Calculated transverse speed of sound, Young's modulus and minimum optical phonon frequency (method WC, code SIESTA) are tabulated for 9 crystals of two elements. Unlike the other columns, the mean atomic mass does not come from the calculations but from the formula.

| crystal | transverse speed of sound (km/s) | Young's modulus (GPa) | mean atomic mass (u) | min. optical phonon at Γ (cm⁻¹) |
|---|---|---|---|---|
| ZnAg3 (Cu3Au type) | 1.88 | 97 | 97.2 | 115.1 |
| NaGe2 (CdI2 type) | 2.03 | 41 | 56.1 | 113.5 |
| WSi2 (I4/mmm) | 4.47 | 456 | 80.0 | 258.1 |
| Zn3Au (P-6m2) | 2.01 | 120 | 98.3 | 63.5 |
| TiAl (P4/mmm) | 4.24 | 176 | 37.4 | 267.8 |
| Cu2O (Pn-3m) | 0.58 | 6 | 47.7 | 53.3 |
| NiAu3 (Cu3Au type) | 1.37 | 93 | 162.4 | 101.6 |
| GaSb (wurtzite) | 2.32 | 74 | 95.7 | 37.2 |
| Si3Bi4 (P-43m) | 1.58 | 46 | 131.5 | 37.9 |

Crystals with a higher Young's modulus tend to have a higher minimum optical phonon frequency as well. Compare Zn3Au and NaGe2: Young's modulus 120 GPa and 41 GPa, minimum optical phonon frequency 63.5 cm⁻¹ and 113.5 cm⁻¹. Despite the higher Young's modulus, Zn3Au has the lower minimum optical phonon frequency. The highest Young's modulus belongs to WSi2 and the lowest Young's modulus to Cu2O.